Calculations with PET-OMAD-S in UPET gave the Poisson's ratio, Young's modulus, transverse speed of sound and density of 14 crystals that contain carbon, which the table reports.

<table>
<tr><th>crystal</th><th>Poisson's ratio</th><th>Young's modulus (GPa)</th><th>transverse speed of sound (km/s)</th><th>density (g/cm³)</th></tr>
<tr><td>Si3GeC2 (C222_1)</td><td>0.197</td><td>270</td><td>5.455</td><td>3.8</td></tr>
<tr><td>Ti4AlGaC2 (P-3m1)</td><td>0.198</td><td>241</td><td>4.571</td><td>4.8</td></tr>
<tr><td>Hf3TiCN3 (P4mm)</td><td>0.229</td><td>405</td><td>3.726</td><td>11.9</td></tr>
<tr><td>HfTaC2 (P-6m2)</td><td>0.254</td><td>391</td><td>3.356</td><td>13.8</td></tr>
<tr><td>Ta3Mo3CN5 (P2)</td><td>0.262</td><td>472</td><td>3.909</td><td>12.2</td></tr>
<tr><td>Ta3VC4 (Pmmm)</td><td>0.266</td><td>423</td><td>3.625</td><td>12.7</td></tr>
<tr><td>Hf2Ta2CN3 (P-6m2)</td><td>0.268</td><td>392</td><td>3.288</td><td>14.3</td></tr>
<tr><td>GePb6C5 (Pmm2)</td><td>0.272</td><td>108</td><td>2.113</td><td>9.5</td></tr>
<tr><td>Mo3P2C (R32)</td><td>0.276</td><td>343</td><td>4.148</td><td>7.8</td></tr>
<tr><td>Si5Ge2C (P-42m)</td><td>0.290</td><td>128</td><td>3.769</td><td>3.5</td></tr>
<tr><td>ZrVWC2 (R3m)</td><td>0.295</td><td>279</td><td>3.329</td><td>9.7</td></tr>
<tr><td>Ta3W2C5 (I4/mmm)</td><td>0.303</td><td>386</td><td>3.134</td><td>15.1</td></tr>
<tr><td>In2TeC (R-3m)</td><td>0.337</td><td>79</td><td>1.954</td><td>7.7</td></tr>
<tr><td>TaGaC2 (P6_3mc)</td><td>0.339</td><td>159</td><td>2.641</td><td>8.5</td></tr>
</table>

As a tendency, the crystals with the higher transverse speeds of sound have the lower Poisson's ratios. Mo3P2C and HfTaC2 depart from this tendency. The transverse speed of sound of Mo3P2C is higher (4.148 km/s against 3.356 km/s), but its Poisson's ratio is higher (0.276 against 0.254). For Hf3TiCN3 and Si5Ge2C, the transverse speed of sound nearly coincides (3.726 km/s, 3.769 km/s), while the Poisson's ratio separates them (0.229, 0.290).